The following table gives 6 antimony-doped crystals together with their change in volume per atom, distance to the site's neighbours and maximum gap near the Fermi level, as obtained from r2SCAN calculations run in the unnamed code.

| crystal | crystal structure | defect | change in volume (%) | mean distance to neighbours (Å) | max. gap near the Fermi level (eV) |
|---|---|---|---|---|---|
| SnPb4TeSe4 | Cm | Sb-doped, cell of 30 atoms | −0.149 | 2.976 | 0.5 |
| Ca3GeO | Pm-3m | Sb-doped, cell of 40 atoms | 0.533 | 3.393 | 0.3 |
| Mg2Si | antifluorite | Sb-doped, cell of 48 atoms | 1.088 | 2.906 | 0.4 |
| AlP | zinc blende | Sb-doped, cell of 54 atoms | 1.371 | 2.566 | 1.7 |
| ZnSiP2 | I-42d | Sb-doped, cell of 32 atoms | 2.769 | 2.557 | 1.1 |
| MgSiO3 | R-3 | Sb-doped, cell of 40 atoms | 4.402 | 2.074 | 3.2 |

- A larger distance to the site's neighbours and a smaller maximum gap near the Fermi level tend to go together in these crystals, even if not every crystal fits the pattern.
- Sb-doped SnPb4TeSe4 and Sb-doped Mg2Si are an example that does not fit. Although the distance to the site's neighbours of Sb-doped SnPb4TeSe4 is larger (2.976 Å, versus 2.906 Å for Sb-doped Mg2Si), its maximum gap near the Fermi level is larger (0.5 eV, versus 0.4 eV).
- The maximum gap near the Fermi level ranges from 0.3 eV for Sb-doped Ca3GeO up to 3.2 eV for Sb-doped MgSiO3.